Exercise: comparing effective electron mass and minimum direct gap across crystals of space group I4/mmm

The table below lists the effective electron mass and minimum direct gap of 12 crystals of space group I4/mmm, all calculated with LDA in VASP.

```
crystal       electron mass (mₑ)  minimum direct gap (eV)
La2Ag2Ge3O10                0.23                     0.96
MgZn2O3                     0.25                     3.00
Ag4WO4                      0.26                     0.98
Ca4P2O                      0.26                     1.27
YSc2InN4                    0.29                     0.53
C                           0.39                     4.54
Li3ICl2                     0.45                     4.63
Al2GaN3                     0.47                     3.58
Ba2ScGaO4F2                 0.50                     3.53
KLi2BN2                     0.51                     3.88
NaBrF                       0.58                     0.89
La2Hf3Ag2O10                0.61                     1.79
```

In this table, the effective electron mass and the minimum direct gap show no clear relation. Looking down the effective electron mass column, the largest value belongs to La2Hf3Ag2O10 (0.61 mₑ) and the smallest to La2Ag2Ge3O10 (0.23 mₑ).